# Worked example: the bulk modulus, estimated Vickers hardness and Debye temperature of crystals of two elements

Here we look at 12 crystals of two elements. Their bulk modulus, estimated Vickers hardness and Debye temperature, as listed below, are results of calculations with PBE, performed in the unnamed plane-wave code.

\begin{tabular}{lrrrr}
\hline
crystal & structure & bulk modulus (GPa) & estimated Vickers hardness (GPa) & elastic Debye temperature (K) \\
\hline
InSb & wurtzite & 36.66 & 3 & 186.4 \\
InSb & zinc blende & 36.70 & 3 & 188.2 \\
SiSn7 & P3m1 & 39.17 & 3 & 208.2 \\
InP & zinc blende & 59.52 & 5 & 290.9 \\
SiGe7 & P3m1 & 61.20 & 7 & 355.6 \\
SiGe & Imm2 & 73.95 & 8 & 448.0 \\
Si5Ge & P3m1 & 83.86 & 9 & 552.3 \\
Ge5C3 & P-43m & 121.30 & 14 & 547.0 \\
Ge3N4 & P6\_3/m & 174.34 & 12 & 559.9 \\
SiC & R3m & 213.02 & 28 & 1144.2 \\
SiC & wurtzite & 213.50 & 28 & 1139.8 \\
SnC7 & P-43m & 264.52 & 29 & 999.9 \\
\hline
\end{tabular}

Among these crystals, the Debye temperature is highest for SiC (R3m) and lowest for InSb (wurtzite), with values of 1144.2 K and 186.4 K respectively. In most cases, a crystal whose Debye temperature is higher also has a bulk modulus that is higher. The trend does not hold for SiC (R3m) and SnC7. Although the Debye temperature of SiC (R3m) is higher (1144.2 K compared with 999.9 K), its bulk modulus of 213.02 GPa is lower than the 264.52 GPa of SnC7. If we separate the 4 crystals that contain carbon from the rest, we find an average Debye temperature of 957.7 K for this group and 348.7 K for the remaining crystals.